Below are 8 nickel vacancies with their maximum gap near the Fermi level, maximum shift of a host atom and maximum atomic spin moment. The values were calculated with PBEsol, using VASP.

\begin{tabular}{lrrrrr}
\hline
crystal & crystal structure & defect & max. gap near the Fermi level (eV) & max. shift of a host atom (Å) & max. spin moment of an atom (μB) \\
\hline
NiO2 & – & Ni vacancy, sheet, cell of 35 atoms & 0.6 & 0.08 & 0.454 \\
K2NiF4 & I4/mmm & Ni vacancy, cell of 27 atoms & 2.6 & 0.36 & 1.183 \\
Ni3TeO6 & R3 & Ni vacancy (site 2 of 3), cell of 39 atoms & 0.2 & 0.13 & 1.483 \\
NiCO3 & R-3c & Ni vacancy, cell of 39 atoms & 0.8 & 0.22 & 1.535 \\
NiF2 & rutile & Ni vacancy, cell of 23 atoms & 1.0 & 0.15 & 1.621 \\
NiPtF6 & R-3 & Ni vacancy, cell of 31 atoms & 0.8 & 0.08 & 1.648 \\
NiP2O6 & C2/c & Ni vacancy (site 2 of 2), cell of 35 atoms & 3.1 & 0.64 & 1.805 \\
MnNiO3 & R-3 & Ni vacancy, cell of 39 atoms & 0.6 & 0.12 & 2.428 \\
\hline
\end{tabular}

The maximum atomic spin moment is largest for the Ni vacancy in MnNiO3 (2.428 μB) and smallest for the Ni vacancy in NiO2 (0.454 μB). Across these crystals, the maximum atomic spin moment says little about the maximum gap near the Fermi level.